Crystals of space group R3m that contain oxygen and their formation energy and band gap

Calculations with PBE in CP2K 2026.2 gave the formation energy and band gap of 15 crystals of space group R3m that contain oxygen. The table shows the results.

| crystal | formation energy (eV/atom) | band gap (eV) |
|---|---|---|
| KAgO | -0.4608 | 0.00 |
| ZrHf4C4O | -1.3878 | 0.00 |
| Al2Cd3O6 | -1.6579 | 0.00 |
| BaHfO2 | -2.3197 | 0.00 |
| TiV3O6 | -2.1158 | 0.00 |
| In2Cd3O6 | -1.1645 | 0.00 |
| Al3Fe3S4O4 | -1.1967 | 0.00 |
| SrHfCO | -1.4628 | 0.95 |
| Sc2CO | -1.5926 | 1.08 |
| Mg2HfTiO6 | -2.7375 | 1.82 |
| ScZnGaO4 | -2.3139 | 2.25 |
| ZrTiGe2O6 | -2.2957 | 2.44 |
| Al4BiAs3O12 | -1.9478 | 3.34 |
| SrZrHfPbO6 | -2.9464 | 3.43 |
| TiSiO4 | -2.8024 | 3.55 |

The lowest formation energy belongs to SrZrHfPbO6 (-2.9464 eV/atom). The highest belongs to KAgO (-0.4608 eV/atom). The formation energy tends to fall as the band gap rises. When the band gap is larger, the formation energy is mostly lower. Sc2CO and BaHfO2 break the pattern. The band gap is 1.08 eV for Sc2CO and 0.00 eV for BaHfO2. The formation energy is -1.5926 eV/atom for Sc2CO and -2.3197 eV/atom for BaHfO2, so that of Sc2CO is higher. SrHfCO and TiV3O6 also break the trend. SrHfCO has the larger band gap, 0.95 eV compared with 0.00 eV. But its formation energy, -1.4628 eV/atom, is higher than the -2.1158 eV/atom of TiV3O6. We can split the table in two. The 4 crystals that contain titanium average -2.4878 eV/atom in formation energy. The others average -1.6774 eV/atom.